# Table: mean nearest-neighbour distances of crystals that contain zirconium

This table covers 11 crystals that contain zirconium. It shows mean nearest-neighbour distances. These were computed with MACE-MPA-0, using MACE 0.3.16. The mean atomic mass does not depend on the method. It follows from the formula.

\begin{tabular}{lrrr}
\hline
crystal & structure & mean nearest-neighbour distance (Å) & mean atomic mass (u) \\
\hline
Mg2ZrGeO6 & R3 & 1.98 & 30.8 \\
LiZr2PO6 & P4/mmm & 2.21 & 31.6 \\
ZrTi2GeO8 & I-4m2 & 1.85 & 32.3 \\
SrZrAl2O6 & Imm2 & 1.98 & 32.9 \\
BaZrTiSnO6 & P4mm & 2.10 & 49.1 \\
BaZr3O6 & P4/mmm & 2.26 & 50.7 \\
ZrTi2Pb3O9 & Cmmm & 2.11 & 63.5 \\
ZrNbSi2Ge2 & C2 & 2.67 & 64.3 \\
Zr6CO & P312 & 2.29 & 71.9 \\
ZrWC2 & R-3m & 2.23 & 74.8 \\
Zr4As4C & I4/mmm & 2.52 & 75.2 \\
\hline
\end{tabular}

There is a tendency here. A larger mean nearest-neighbour distance mostly means a higher mean atomic mass. The tendency does not hold for LiZr2PO6 and SrZrAl2O6. The mean nearest-neighbour distance is 2.21 Å for LiZr2PO6 and 1.98 Å for SrZrAl2O6. The mean atomic mass is 31.6 u for LiZr2PO6 and 32.9 u for SrZrAl2O6, so lower for LiZr2PO6. ZrNbSi2Ge2 versus ZrWC2 is likewise an exception. Mean nearest-neighbour distance: 2.67 Å for ZrNbSi2Ge2, 2.23 Å for ZrWC2. So ZrNbSi2Ge2 has the larger mean nearest-neighbour distance. Mean atomic mass: 64.3 u for ZrNbSi2Ge2, 74.8 u for ZrWC2. So its mean atomic mass is lower. The largest mean nearest-neighbour distance in the table belongs to ZrNbSi2Ge2. The smallest belongs to ZrTi2GeO8. The mean nearest-neighbour distance of LiZr2PO6 is 2.21 Å. For ZrWC2, it is 2.23 Å, nearly the same. But the mean atomic mass values are 31.6 u and 74.8 u. Calculations of this kind leave one question open: can all these crystals be made? Some exist only on paper.